## Minimum direct gaps for a set of crystals of two elements

The values in the table below are the minimum direct gaps of 13 crystals of two elements, calculated with HSE06 using the unnamed code. I should add that the structures used here had already been relaxed with r2SCAN. The column with the mean atomic mass needs no calculation, as it is fixed by the formula.

\begin{tabular}{lrr}
\hline
crystal & mean atomic mass (u) & minimum direct gap (eV) \\
\hline
Sc2Se3 (Immm) & 65.37 & 2.2 \\
LaN (wurtzite) & 76.46 & 2.4 \\
GaP (zinc blende) & 50.35 & 2.8 \\
CaF2 (P-62m) & 26.02 & 9.4 \\
TeO3 (R-3c) & 43.90 & 2.9 \\
In2O3 (R3m) & 55.53 & 2.5 \\
TiO2 (C2/m) & 26.62 & 4.6 \\
MoSi2 (P6\_222) & 50.71 & 1.1 \\
Be2C (antifluorite) & 10.01 & 5.1 \\
Y2O3 (P-3m1) & 45.16 & 6.0 \\
BP (wurtzite) & 20.89 & 3.6 \\
CaO (rock salt) & 28.04 & 5.7 \\
Sc2O3 (R-3) & 27.58 & 6.0 \\
\hline
\end{tabular}

The minimum direct gap tends to move opposite to the mean atomic mass, in the sense that crystals whose mean atomic mass is higher mostly have a smaller minimum direct gap. Y2O3 and BP go against the trend. With a mean atomic mass of 45.16 u, Y2O3 lies above BP at 20.89 u, while its minimum direct gap is larger, at 6.0 eV against 3.6 eV. The same happens with Sc2O3 and Be2C. At 27.58 u, Sc2O3 has a higher mean atomic mass than Be2C (10.01 u), but its minimum direct gap (6.0 eV) is still larger than that of Be2C (5.1 eV). No crystal in the table has a minimum direct gap above that of CaF2, which is 9.4 eV, or below that of MoSi2, which is 1.1 eV.